### Calculated substitution energy, change in volume per atom and density of states near the Fermi level of point defects in crystals that contain nitrogen

Calculated values of the substitution energy, change in volume per atom and density of states near the Fermi level for 8 point defects in crystals that contain nitrogen are summarized below. The calculations used r2SCAN as implemented in the unnamed plane-wave code.

| crystal | crystal structure | defect | substitution energy (eV) | change in volume (%) | DOS within 0.4 eV of the Fermi level (states/eV per atom) |
|---|---|---|---|---|---|
| MoN | WC type | Ti-doped, cell of 36 atoms | −3.6 | −0.4 | 0.52 |
| TaW2Mo2N5 | P-6m2 | V-doped, cell of 40 atoms | −2.8 | −0.8 | 0.48 |
| Hf5TiN6 | P-3m1 | Zr-doped, cell of 48 atoms | −0.1 | 0.2 | 0.31 |
| Zr2CN | Pmmm | S-doped, +3% biaxial strain in the (100) plane, cell of 32 atoms | 1.3 | 1.4 | 0.25 |
| HfTiCN | R3m | Mo-doped, cell of 28 atoms | 2.4 | −1.2 | 0.25 |
| ZrHf2Ti2N5 | C2/m | Mo-doped, cell of 30 atoms | 2.8 | 0.3 | 0.35 |
| Y4TaN5 | I4 | As-doped, cell of 40 atoms | 3.3 | 3.7 | 0.23 |
| TaNbN2 | P-6m2 | S-doped, cell of 48 atoms | 3.5 | 2.1 | 0.16 |

The density of states near the Fermi level ranges from 0.16 states/eV per atom for S-doped TaNbN2 to 0.52 states/eV per atom for Ti-doped MoN. A higher substitution energy is mostly accompanied by a lower density of states near the Fermi level in this set, though not in every case. Compared with S-doped Zr2CN, Mo-doped ZrHf2Ti2N5 has a higher substitution energy (2.8 eV versus 1.3 eV) but a density of states near the Fermi level that is higher (0.35 states/eV per atom versus 0.25 states/eV per atom), contrary to the general tendency.